The change in volume per atom and distance to the site's neighbours of point defects in crystals that contain cobalt

This section turns to 9 point defects in crystals that contain cobalt, whose change in volume per atom and distance to the site's neighbours were computed with PET-OMat-S as implemented in UPET and are listed in the table that follows.

```
crystal     crystal structure                                            defect  change in volume (%)  mean distance to neighbours (Å)
AlCoCu2                  P4mm                        Mn-doped, cell of 32 atoms                  0.50                             2.67
TaNb2Co8Ni               Pmm2                                          12.5% Mn                  1.35                             2.59
Co2Ir                   P-3m1  25% Ni, −0.8% biaxial strain in the (0001) plane                 -1.27                             2.57
Fe2Co3Ni3               P-4m2                                          8.33% Li                  0.27                             2.51
Co                        hcp                         V-doped, cell of 36 atoms                  0.25                             2.50
CoNi3Si8                 R-3m                                          4.17% As                  1.28                             2.39
ScCo2Si2               I4/mmm                        Pt-doped, cell of 25 atoms                  1.85                             2.37
LaCo2P2                I4/mmm                                            10% Ni                  0.23                             2.25
Sr2Co2O5               P4/mmm                                            25% Mn                  1.35                             1.90
```

In this table, the change in volume per atom and the distance to the site's neighbours do not appear to be related in any clear way. Of all the crystals listed, Pt-doped ScCo2Si2 shows the largest change in volume per atom (1.85 %), while the smallest change in volume per atom belongs to Co2Ir with 25% Ni (-1.27 %).